Mean nearest-neighbour distance, band gap and density of states near the Fermi level for crystals that contain fluorine

The mean nearest-neighbour distance, band gap and density of states near the Fermi level given here for 14 crystals that contain fluorine come from PBEsol calculations in VASP 6.6.1. Some of these crystals exist only on paper, and calculations of this kind do not show whether all of them can be made.

| crystal | mean nearest-neighbour distance (Å) | band gap (eV) | DOS within 0.2 eV of the Fermi level (states/eV per atom) |
|---|---|---|---|
| Li2NF (P-6m2) | 1.8599 | 0.00 | 0.106 |
| Ag2F (CdI2 type) | 2.4513 | 0.00 | 0.123 |
| ScHg2Se3F (P-6m2) | 2.6472 | 0.00 | 0.133 |
| Na2F (CdI2 type) | 2.3710 | 0.00 | 0.159 |
| CrGaF5 (Immm) | 1.8958 | 0.00 | 0.181 |
| ZnCdNF (P3m1) | 2.0903 | 0.00 | 0.205 |
| ZnBiF6 (R-3) | 2.0125 | 0.00 | 0.241 |
| CaFeSbF (P4/nmm) | 2.4517 | 0.00 | 0.297 |
| K2LiMnF6 (Fm-3m) | 2.1223 | 0.00 | 0.439 |
| Cs2LiMnF6 (Fm-3m) | 2.2016 | 0.00 | 0.474 |
| Rb3TiF6 (I4/mmm) | 2.1850 | 0.00 | 0.624 |
| Y3Si2F (P-4m2) | 2.5934 | 0.00 | 0.774 |
| Li3WF6 (Fm-3m) | 2.1018 | 0.00 | 1.559 |
| K2LiF6 (P-62m) | 2.1979 | 0.00 | 1.784 |

The mean nearest-neighbour distance and the density of states near the Fermi level show no clear relation in this table.